The table lists 12 crystals of four elements together with their elastic constant C11, Debye temperature, elastic constant C33 and density, as calculated with SevenNet-0 in SevenNet.

| crystal | structure | C11 (GPa) | elastic Debye temperature (K) | C33 (GPa) | density (g/cm³) |
|---|---|---|---|---|---|
| Zr2NbCN2 | P-3m1 | 404.7 | 544.69 | 384.25 | 7.2 |
| YScInN3 | P3m1 | 262.1 | 474.67 | 256.58 | 6.2 |
| Sr2ZrTaO6 | P4/mmm | 317.4 | 460.48 | 308.98 | 6.4 |
| Zr4Hf2P5C | P3m1 | 226.0 | 392.29 | 191.73 | 7.1 |
| LaLuGa2O6 | P4/mmm | 284.1 | 360.72 | 304.54 | 7.9 |
| GaIn4AsP4 | R3m | 90.3 | 254.59 | 89.80 | 4.7 |
| Al2Ga3Sb2As3 | I-4m2 | 80.0 | 234.14 | 73.49 | 4.7 |
| Al2In2SbAs3 | R3m | 77.0 | 227.14 | 89.07 | 4.7 |
| Al2Ga5Sb4P3 | R3m | 73.2 | 219.19 | 87.60 | 4.5 |
| Sn4PbTe4Se | I4/mmm | 65.1 | 183.96 | 102.19 | 6.5 |
| Mg2ZnCd2Te5 | R3m | 53.7 | 160.50 | 58.77 | 4.7 |
| KBa4Bi3O | I4/mcm | 41.9 | 140.46 | 31.84 | 5.7 |

The density ranges from 4.5 g/cm³ for Al2Ga5Sb4P3 up to 7.9 g/cm³ for LaLuGa2O6. On the whole, the elastic constant C33 follows the density upward, although some crystals may not fit the trend. The trend does not hold for KBa4Bi3O compared with Al2Ga5Sb4P3. With 5.7 g/cm³ against 4.5 g/cm³, KBa4Bi3O has the higher density, but its elastic constant C33 of 31.84 GPa is lower than that of Al2Ga5Sb4P3, which is 87.60 GPa.